**Maximum atomic spin moment, gap between filled and empty levels and change in volume per atom of point defects in crystals that contain magnesium: calculated values**

In the table, calculated values of the maximum atomic spin moment, gap between filled and empty levels and change in volume per atom are given for 9 point defects in crystals that contain magnesium. The calculations were performed with VASP at the PBEsol level.

```
crystal    crystal structure                                                            defect  max. spin moment of an atom (μB)  gap between filled and empty levels (eV)  change in volume (%)
MgH2                  rutile                                        Cu-doped, cell of 48 atoms                               0.3                                     0.000                -2.099
MgCdSn2O6                 R3                                                          12.5% Al                               0.1                                     0.000                -2.089
MgNi4O8                 R-3m                                                           12.5% N                               0.8                                     0.000                -1.236
MgZnO2                  Pmmn  N-doped, −2% biaxial strain in the (010) plane, cell of 32 atoms                               0.3                                     0.000                -0.059
MgZn2O3                 Imm2                                                            10% Mn                               4.3                                     0.070                 0.514
Mg4AsCl5               P-62m                                         S-doped, cell of 30 atoms                               0.2                                     0.058                 0.716
MgSO4                   Pnma                                                           3.12% N                               0.5                                     0.885                 0.794
Mg2P2O7                 C2/m                                                            25% Ge                               0.2                                     0.044                 4.386
MgCdCl4                  I-4                                        Au-doped, cell of 30 atoms                               0.4                                     0.343                 4.506
```

A tendency is observed for the gap between filled and empty levels to be larger where the change in volume per atom is larger. Mg2P2O7 with 25% Ge goes against this: its change in volume per atom is larger than that of MgZn2O3 with 10% Mn (4.386 % against 0.514 %), yet its gap between filled and empty levels is smaller (0.044 eV against 0.070 eV).